### The minimum direct gap and energy above the bulk of sheets that contain selenium

Here we turn to 8 sheets that contain selenium, whose minimum direct gap and energy above the bulk were calculated with r2SCAN+D4. All calculations were made in VASP, and the table below sets out the results.

| crystal | form | minimum direct gap (eV) | energy above the bulk (J/m²) |
|---|---|---|---|
| Sb2Se3 | 3 layers | 0.416 | 0.3 |
| Sb2TeSeS | 2 layers | 0.444 | 0.3 |
| Sb2TeSe2 | 3 layers | 0.706 | 0.3 |
| Bi2Sb2Te3Se3 | single layer | 1.135 | 0.3 |
| InSbSe3 | single layer | 1.495 | 0.3 |
| InSe | 2 layers | 1.520 | 0.2 |
| GaSe | 2 layers | 2.009 | 0.2 |
| AlSe | 2 layers | 2.804 | 0.2 |

On the whole, the energy above the bulk is lower where the minimum direct gap is larger. This is a tendency, not a strict law. The 5 crystals that contain antimony have a mean minimum direct gap of 0.839 eV, the others one of 2.111 eV.